Listed here are 8 point defects in crystals that contain tungsten together with their gap between filled and empty levels, defect formation energy and outward shift of the neighbours, which were computed with PBE+D3(BJ) using the unnamed code.

| crystal | crystal structure | defect | gap between filled and empty levels (eV) | defect formation energy (eV) | mean outward shift of neighbours (Å) |
|---|---|---|---|---|---|
| W2Mo2TeSe7 | P3m1 | Se vacancy (site 5 of 7), cell of 35 atoms | 0.692 | 3.31 | −0.075 |
| WMoSe2S2 | P-6m2 | Mo-on-W antisite, cell of 24 atoms | 0.603 | −0.37 | −0.004 |
| W2SeS3 | Pmm2 | S vacancy (site 1 of 3), cell of 23 atoms | 0.588 | 3.41 | −0.046 |
| W3MoS8 | Imm2 | S vacancy (site 4 of 4), cell of 23 atoms | 0.309 | 3.46 | −0.037 |
| WSeS | P-6m2 | S vacancy (site 2 of 2), cell of 47 atoms | 0.302 | 3.75 | −0.043 |
| WMoS4 | P-6m2 | S vacancy (next to 3 W), +2.25% biaxial strain in the (0001) plane, cell of 23 atoms | 0.253 | 3.78 | −0.038 |
| WS2 | R3m | S-on-W antisite, cell of 36 atoms | 0.231 | 7.16 | 0.039 |
| W2Mo2Se7S | Cm | Mo vacancy (site 1 of 2), cell of 23 atoms | 0.000 | 5.07 | −0.013 |

The gap between filled and empty levels and the defect formation energy tend to move in opposite directions: where the gap between filled and empty levels is larger, the defect formation energy is mostly lower. The tendency does not hold for every pair. The Se vacancy in W2Mo2TeSe7 has the larger gap between filled and empty levels (0.692 eV against 0.603 eV for the Mo-on-W antisite in WMoSe2S2), yet its defect formation energy of 3.31 eV is higher than that of the Mo-on-W antisite in WMoSe2S2, at −0.37 eV.